## Computed values for point defects in crystals that contain nitrogen: maximum atomic spin moment, gap between filled and empty levels and substitution energy

What follows is a table of 10 point defects in crystals that contain nitrogen. The maximum atomic spin moment, gap between filled and empty levels and substitution energy given for each were calculated in VASP with PBE.

| crystal | crystal structure | defect | max. spin moment of an atom (μB) | gap between filled and empty levels (eV) | substitution energy (eV) |
|---|---|---|---|---|---|
| Sc3InN4 | Pmm2 | Mn-doped, +2% biaxial strain in the (001) plane, cell of 32 atoms | 3.46 | 0.583 | 3.769 |
| GeSn2N4 | Pm | C-doped, cell of 28 atoms | 0.39 | 0.286 | 2.690 |
| Ge2SiN4 | I-42d | C-doped, cell of 28 atoms | 0.36 | 0.912 | 2.385 |
| MgGeN2 | P3m1 | Al-doped, cell of 36 atoms | 0.22 | 0.000 | -1.554 |
| AlN | wurtzite | Pb-doped, −1.5% biaxial strain in the (0001) plane, cell of 36 atoms | 0.20 | 0.068 | 7.113 |
| Y2CBrN3 | Cmmm | Ge-doped, cell of 28 atoms | 0.20 | 0.430 | 5.195 |
| V3Sb3N8 | R3 | Ge-doped, cell of 28 atoms | 0.18 | 0.000 | 1.753 |
| AlGaIn2N4 | I-4 | Cd-doped, cell of 32 atoms | 0.13 | 0.000 | 3.463 |
| InBN2 | P-4m2 | Pb-doped, cell of 32 atoms | 0.13 | 0.000 | 2.766 |
| Nb3Ga3N8 | Pm | Zn-doped, cell of 28 atoms | 0.11 | 0.000 | 1.962 |

The maximum atomic spin moment tends to follow the gap between filled and empty levels. Crystals whose gap between filled and empty levels is larger mostly show a larger maximum atomic spin moment, though not in every case. Compare Pb-doped AlN with Al-doped MgGeN2. The gap between filled and empty levels is 0.068 eV for Pb-doped AlN and 0.000 eV for Al-doped MgGeN2, so that of Pb-doped AlN is larger. Even so, the maximum atomic spin moment of Pb-doped AlN, 0.20 μB, is smaller than that of Al-doped MgGeN2, 0.22 μB. Here the defects carry no charge, and atoms added or removed are exchanged with the pure elements.